**Computed maximum atomic spin moment, volume per atom and formation energy for crystals of space group P4/mmm**

Calculations with PBE, run in VASP, supply the maximum atomic spin moment, volume per atom and formation energy of the 7 crystals of space group P4/mmm in the table. The mean atomic mass does not come from the calculations but follows directly from the formula.

```
crystal    max. spin moment of an atom (μB)  mean atomic mass (u)  volume per atom (Å³)  formation energy (eV/atom)
Al4Ni15Sb                              0.00                 55.50                  11.6                      -0.372
Al4Ni15Mo                              0.26                 54.21                  11.4                      -0.372
HfAl3Ni12                              0.28                 60.23                  11.6                      -0.456
Mn2FeSiC                               1.09                 41.16                  10.4                      -0.152
FeCoPd2                                3.05                 81.90                  13.6                      -0.019
Mn2GaAu                                3.51                 94.14                  15.3                      -0.050
MnCrSe2                                4.20                 66.22                  19.2                      -0.309
```

Crystals with a larger volume per atom tend to have a larger maximum atomic spin moment as well. One exception involves Al4Ni15Sb and Mn2FeSiC. Although Al4Ni15Sb has the larger volume per atom, with 11.6 Å³ against 10.4 Å³, its maximum atomic spin moment of 0.00 μB is smaller than that of Mn2FeSiC, 1.09 μB. At the top of the range in maximum atomic spin moment stands MnCrSe2 with 4.20 μB. At the bottom stands Al4Ni15Sb with 0.00 μB.